The lattice parameter a and maximum zone-centre phonon frequency without LO shift given here for 10 crystals of space group P3m1 that contain nitrogen are results of LDA calculations carried out with VASP.

\begin{tabular}{lrr}
\hline
crystal & a (Å) & max. phonon at Γ, no LO shift (cm⁻¹) \\
\hline
Al6As5N & 3.85 & 692.12 \\
YScGaN3 & 3.21 & 624.98 \\
YAlN2 & 3.43 & 721.11 \\
GaAl3N4 & 3.11 & 824.16 \\
YInN2 & 3.69 & 534.62 \\
LuInN2 & 3.62 & 555.17 \\
ZnGeN2 & 3.14 & 786.75 \\
AlGa2N3 & 3.14 & 763.62 \\
YGaN2 & 3.48 & 650.72 \\
ScAlN2 & 3.31 & 674.24 \\
\hline
\end{tabular}

- Where the maximum zone-centre phonon frequency without LO shift is higher, the lattice parameter a is usually smaller.
- This does not hold for Al6As5N and YScGaN3. The maximum zone-centre phonon frequency without LO shift of Al6As5N is higher, 692.12 cm⁻¹ against 624.98 cm⁻¹, while its lattice parameter a is larger, 3.85 Å against 3.21 Å.
- The maximum zone-centre phonon frequency without LO shift ranges from 534.62 cm⁻¹ for YInN2 to 824.16 cm⁻¹ for GaAl3N4.